For 13 point defects in crystals that contain lithium we list here the outward shift of the neighbours and maximum shift of a host atom, which were obtained from calculations with PET-MAD-S 1.6, carried out in UPET 0.3.1.

| crystal | crystal structure | defect | mean outward shift of neighbours (Å) | max. shift of a host atom (Å) |
|---|---|---|---|---|
| LiYS2 | R-3m | S vacancy, cell of 27 atoms | 0.17 | 0.289 |
| LiMgSb | half-Heusler | Mg-on-Li antisite, cell of 48 atoms | 0.15 | 0.239 |
| Li2ZrRh4Bi | R-3m | Li-on-Rh antisite (14-fold site), cell of 32 atoms | 0.01 | 0.102 |
| LiSb | P4/mmm | Sb-on-Li antisite, cell of 32 atoms | 0.07 | 0.095 |
| Li2AgAuO2 | Fmmm | Ag vacancy, cell of 35 atoms | 0.13 | 0.127 |
| LiBe2 | cubic Laves | Li vacancy, cell of 47 atoms | 0.00 | 0.039 |
| LiPd2Sn | Heusler | Sn-on-Li antisite, cell of 32 atoms | 0.00 | 0.087 |
| LiGa2Ir | Heusler | Ga-on-Ir antisite, cell of 32 atoms | 0.10 | 0.097 |
| Li2InPd | F-43m | In-on-Li antisite (next to 4 In and 4 Li), cell of 32 atoms | 0.09 | 0.105 |
| KNaLi2Te2 | Pmma | Li vacancy, cell of 23 atoms | 0.05 | 0.229 |
| LiGeB4 | Pmmm | Li-on-Ge antisite, cell of 24 atoms | -0.03 | 0.044 |
| LiGaAg2 | Heusler | Li-on-Ga antisite, cell of 32 atoms | -0.01 | 0.021 |
| Li2InAg | F-43m | Ag-on-Li antisite (next to 4 Ag and 4 Li), cell of 32 atoms | 0.00 | 0.037 |

Comparing the maximum shift of a host atom with the outward shift of the neighbours, one finds that the two mostly rise together, a larger maximum shift of a host atom going with a larger outward shift of the neighbours in most of the table. A departure from this tendency is seen for the Li vacancy in KNaLi2Te2 and the Ga-on-Ir antisite in LiGa2Ir. Of the two, the Li vacancy in KNaLi2Te2 has the larger maximum shift of a host atom, 0.229 Å compared with 0.097 Å, whereas its outward shift of the neighbours, 0.05 Å, is smaller than the 0.10 Å of the Ga-on-Ir antisite in LiGa2Ir. Of the crystals listed, the S vacancy in LiYS2 has the largest maximum shift of a host atom, 0.289 Å, and the Li-on-Ga antisite in LiGaAg2 the smallest, at 0.021 Å.